The table below lists the density of states near the Fermi level and work function of 10 films that contain tungsten, all calculated with PBEsol in GPAW. The structures themselves were not relaxed in these calculations. That step had been done earlier with r2SCAN.

| crystal | crystal structure | film | DOS within 0.2 eV of the Fermi level (states/eV per atom) | work function (eV) |
|---|---|---|---|---|
| WSnTe4(110) | Imma | 8.4 Å | 0.5 | 4.9 |
| Ti2NbWO8(001) | Immm | 3.4 Å | 0.7 | 4.9 |
| Ta3W2C5(110) | – | 8 Å, W at the surface | 0.6 | 4.8 |
| AlWO4(010) | P2_1/c | 9.0 Å | 0.4 | 4.8 |
| ScWO4(010) | Cmmm | 6.9 Å | 0.6 | 4.7 |
| WAs(110) | I4_1md | 3.5 Å | 1.0 | 4.6 |
| WMoC(100) | Pca2_1 | 6.0 Å | 0.7 | 4.4 |
| TaW2Si6(100) | C2/m | 15.8 Å | 0.4 | 4.3 |
| NbWSi2C4(11-20) | P3m1 | 6.3 Å | 0.2 | 4.3 |
| Zr2WSi2(100) | P4/mbm | 6.7 Å | 1.0 | 3.9 |

In this set, the work function does not follow the density of states near the Fermi level in any obvious way. Among the 3 crystals that contain silicon, the mean work function is 4.2 eV. The remaining crystals average 4.7 eV.